The following data cover 6 point defects in crystals that contain chromium. For each crystal they give the maximum atomic spin moment and gap between filled and empty levels, calculated with LDA in CP2K. The geometries used here come from an earlier relaxation with rev-vdW-DF2.

| crystal | crystal structure | defect | max. spin moment of an atom (μB) | gap between filled and empty levels (eV) |
|---|---|---|---|---|
| CrSiTe3 | R-3 | Sb-doped, cell of 30 atoms | 3.522 | 0.3 |
| CrBrO | Pmmn | Cr vacancy, cell of 23 atoms | 2.827 | 0.0 |
| CrInCl2O2 | Pmm2 | Zn-doped, cell of 24 atoms | 2.842 | 0.0 |
| CrGaS2Br2 | Pmm2 | 16.7% Hg | 3.128 | 0.0 |
| CrMoSe2S2 | P3m1 | Cr vacancy, cell of 23 atoms | 0.867 | 0.0 |
| CrCl3 | P3_212 | Cl vacancy (site 2 of 3), cell of 23 atoms | 3.549 | 0.3 |

The data show a tendency for the maximum atomic spin moment and the gap between filled and empty levels to move together. A crystal with a larger maximum atomic spin moment mostly has a larger gap between filled and empty levels. The maximum atomic spin moment ranges from 0.867 μB for the Cr vacancy in CrMoSe2S2 to 3.549 μB for the Cl vacancy in CrCl3.